# Calculated elastic constant C33 and maximum zone-centre phonon frequency without LO shift of crystals of three elements

This report covers 11 crystals of three elements. Their elastic constant C33 and maximum zone-centre phonon frequency without LO shift were obtained from PET-MAD-S 1.6 calculations carried out in UPET 0.3.1 and are given in the following table.

| crystal | structure | C33 (GPa) | max. phonon at Γ, no LO shift (cm⁻¹) |
|---|---|---|---|
| Co2NF | P-4m2 | 377.76 | 798.0 |
| W2MoN3 | R3 | 558.04 | 719.9 |
| GaBiN2 | R-3m | 334.20 | 535.3 |
| TaMoN2 | P-3m1 | 568.49 | 526.6 |
| MgRuP2 | R3m | 153.44 | 436.6 |
| K4ZnAs2 | R-3m | 42.52 | 334.3 |
| Zn5Cd2Se7 | R3m | 109.92 | 241.2 |
| Hg3SeS2 | I-4m2 | 59.22 | 239.3 |
| BaRh2Sb2 | I4/mmm | 54.69 | 214.5 |
| LuIn2Ge | P4/mmm | 87.48 | 155.1 |
| In2BiAs | P-4m2 | 65.85 | 143.5 |

The highest maximum zone-centre phonon frequency without LO shift in the table belongs to Co2NF (798.0 cm⁻¹), the lowest to In2BiAs (143.5 cm⁻¹). The table shows a tendency for maximum zone-centre phonon frequency without LO shift and elastic constant C33 to increase together, though not without exceptions. This does not hold for K4ZnAs2 and LuIn2Ge. The maximum zone-centre phonon frequency without LO shift is 334.3 cm⁻¹ for K4ZnAs2 and 155.1 cm⁻¹ for LuIn2Ge, while the elastic constant C33 is 42.52 GPa and 87.48 GPa, so the elastic constant C33 of K4ZnAs2 is lower. GaBiN2 and TaMoN2 show that a similar maximum zone-centre phonon frequency without LO shift need not imply a similar elastic constant C33: their maximum zone-centre phonon frequencies without LO shift are 535.3 cm⁻¹ and 526.6 cm⁻¹, their elastic constants C33 334.20 GPa and 568.49 GPa.